# Calculated shear modulus, Grüneisen parameter and elastic constant C44 for a set of crystals with the Heusler structure

We report shear modulus, Grüneisen parameter and elastic constant C44 of 14 crystals with the Heusler structure, all computed with PET-OMAD-S using UPET.

| crystal | shear modulus (GPa) | Grüneisen parameter at 300 K | C44 (GPa) |
|---|---|---|---|
| Li2MgPb | 14 | 1.983 | 35 |
| YAlAg2 | 17 | 2.390 | 20 |
| MgCdAg2 | 22 | 2.421 | 55 |
| ScGaCu2 | 35 | 2.139 | 57 |
| ScPd2Sn | 37 | 2.772 | 67 |
| LiIn2Rh | 38 | 1.900 | 68 |
| MgScAu2 | 38 | 2.158 | 54 |
| LuNi2Sn | 43 | 2.504 | 51 |
| TiInCu2 | 44 | 2.094 | 79 |
| ScAlCu2 | 45 | 1.868 | 65 |
| ScInCu2 | 46 | 2.015 | 73 |
| HfNi2Sn | 52 | 2.546 | 75 |
| AlRu2Mo | 88 | 2.158 | 125 |
| AlGaCo2 | 89 | 1.801 | 132 |

Among these crystals, AlGaCo2 shows the highest elastic constant C44 and YAlAg2 the lowest, with 132 GPa and 20 GPa. Shear modulus and elastic constant C44 tend to increase together across the table. Compared with ScGaCu2, LuNi2Sn has a higher shear modulus, 43 GPa against 35 GPa, but a lower elastic constant C44, 51 GPa against 57 GPa.